Calculations with MACE-MPA-0 in MACE gave the mean nearest-neighbour distance and surface energy of 9 films with (001) faces that contain copper. The table shows the results.

| crystal | crystal structure | film | mean nearest-neighbour distance (Å) | surface energy (J/m²) |
|---|---|---|---|---|
| Ca2CuO3(001) | Immm | 12.0 Å | 2.083 | 0.726 |
| BaCuO2(001) | Cmcm | 8.0 Å | 2.084 | 0.555 |
| Co2Cu(001) | C2/m | 11.3 Å | 2.416 | 1.755 |
| Al3Ni2Cu2(001) | C2/m | 17.6 Å | 2.453 | 1.766 |
| NiCu4(001) | C2/m | 5.4 Å | 2.478 | 1.478 |
| Ni2Cu3(001) | Immm | 6.2 Å | 2.480 | 1.596 |
| NiCu2Sn(001) | Cmcm | 8.6 Å | 2.595 | 0.964 |
| TiCu(001) | P4/nmm | 17.5 Å | 2.601 | 2.152 |
| Cu2Sb(001) | P4/nmm | 6.1 Å | 2.615 | 0.350 |

We find no clear link between the mean nearest-neighbour distance and the surface energy here. With 2.601 Å and 2.615 Å, TiCu(001) and Cu2Sb(001) hardly differ in mean nearest-neighbour distance. In surface energy they clearly do, with 2.152 J/m² and 0.350 J/m². Of all crystals here, Cu2Sb(001) has the largest mean nearest-neighbour distance, with 2.615 Å. At the other end is Ca2CuO3(001), with 2.083 Å.